Table of formation energy, band gap and volume per atom for crystals that contain zinc

So far I have finished 11 crystals that contain zinc. The table shows their formation energy, band gap and volume per atom, all calculated with r2SCAN in the unnamed plane-wave code.

```
crystal        structure  formation energy (eV/atom)  band gap (eV)  volume per atom (Å³)
Zn2NiH4             Cmmm                      0.1515           0.00                 7.989
ZnSiO3              Pbcm                     -2.4438           4.04                13.925
ZnPbS2             P-4m2                     -0.6196           0.90                26.428
Zn5TeSe3S           Imm2                     -0.7941           1.60                23.168
Zn3Ag3Ge2           Pmm2                      0.1668           0.00                16.544
Sr2ZnPt              R3m                     -0.6526           0.00                33.241
Zn3Au         Cu3Au type                     -0.1225           0.00                14.819
Zn4TeSe2S             Cm                     -0.7790           1.34                23.296
Mg2Zn2SiSnO8        Imm2                     -2.2936           2.62                10.509
ZnIn3Se3S          Pm-3m                     -0.5295           0.00                22.834
Zn3P2           P4_2/nmc                     -0.2705           0.68                18.279
```

On the whole, a lower formation energy is mostly found in the crystals whose band gap is larger. The trend does not hold for Zn3P2 and Sr2ZnPt. Although the band gap of Zn3P2 is larger (0.68 eV compared with 0.00 eV), its formation energy of -0.2705 eV/atom is higher than the -0.6526 eV/atom of Sr2ZnPt.